**Crystals that contain oxygen and their net spin moments per atom**

For 8 crystals that contain oxygen, the net spin moments per atom were calculated with PBE using SIESTA 5.4.2 and are given below. Before the present calculations, all structures had been relaxed using LDA. The mean atomic mass is not a result of the calculations but follows from the chemical formula.

| crystal | structure | mean atomic mass (u) | net moment per atom (μB) |
|---|---|---|---|
| Ba2LaFe3O9 | P-3m1 | 48 | 0.67 |
| CoNiC2O6 | R-3 | 24 | 0.50 |
| MgCdNi4O8 | F-43m | 36 | 0.28 |
| Sr2CrMoO6 | P4/mmm | 42 | 0.19 |
| ScTiO3 | R3c | 28 | 0.19 |
| La2RuBiO6 | Fm-3m | 68 | 0.10 |
| Ba2TaRuO6 | Fm-3m | 65 | 0.10 |
| Ba2TaRuO6 | P4/mmm | 65 | 0.06 |

A general tendency is observed for the mean atomic mass to fall as the net spin moment per atom rises. An exception is formed by Ba2LaFe3O9 and ScTiO3: Ba2LaFe3O9 has the larger net spin moment per atom (0.67 μB against 0.19 μB), yet its mean atomic mass is higher (48 u against 28 u). Averaged over the 3 crystals that contain ruthenium, the net spin moment per atom is 0.09 μB, compared with 0.37 μB for the rest of the table. Among the crystals listed, Ba2LaFe3O9 has the largest net spin moment per atom, at 0.67 μB, and Ba2TaRuO6 (P4/mmm) the smallest, at 0.06 μB. These results do not indicate whether every crystal listed can be made, and some of the crystals exist only on paper.